# Table: elastic constant C12, minimum optical phonon frequency, estimated Vickers hardness and Poisson's ratio of crystals that contain antimony

Calculated elastic constant C12, minimum optical phonon frequency, estimated Vickers hardness and Poisson's ratio for 13 crystals that contain antimony are tabulated here. Method: PET-MAD-S 1.6, program: UPET.

```
crystal             C12 (GPa)  min. optical phonon at Γ (cm⁻¹)  estimated Vickers hardness (GPa)  Poisson's ratio
In6SbAs3N2 (P3m1)        49.7                             26.6                              3.75           0.3304
AlIn3Sb3As (R3m)         33.7                             40.2                              3.36           0.2990
Ga2In2SbAs3 (R3m)        35.4                             37.8                              4.37           0.2764
Al7Sb5As2 (R3m)          35.0                             31.6                              4.58           0.2657
Ga2InSb3 (I-4m2)         17.7                             48.4                              3.84           0.2638
Al4SbAsP2 (R3m)          42.0                             54.1                              5.75           0.2634
AlGaSbP (P3m1)           38.7                             61.4                              5.09           0.2625
InB3Sb4 (P-43m)          55.2                             77.2                              6.77           0.2603
Ga5InSb4As2 (P3m1)       31.7                             30.4                              4.63           0.2535
Ga4SbAs2P (R3m)          36.1                             47.5                              5.98           0.2372
Ga6SbAs5 (P31m)          39.3                             60.5                              5.91           0.2355
GaB2SbAs2 (P3m1)         45.8                             68.0                             10.39           0.2116
B8Sb3As2P3 (P3m1)        69.1                             54.1                             16.40           0.1830
```

The estimated Vickers hardness spans 3.36 GPa (AlIn3Sb3As) to 16.40 GPa (B8Sb3As2P3). The estimated Vickers hardness tends to fall as the Poisson's ratio rises, with some exceptions. Not every pair follows this. For Al4SbAsP2 the Poisson's ratio is 0.2634, for Ga5InSb4As2 it is 0.2535, yet the estimated Vickers hardness of Al4SbAsP2, at 5.75 GPa, is higher than the 4.63 GPa of Ga5InSb4As2. A further exception: InB3Sb4 has the higher Poisson's ratio (0.2603 against 0.2355), yet its estimated Vickers hardness is higher than that of Ga6SbAs5 (6.77 GPa against 5.91 GPa).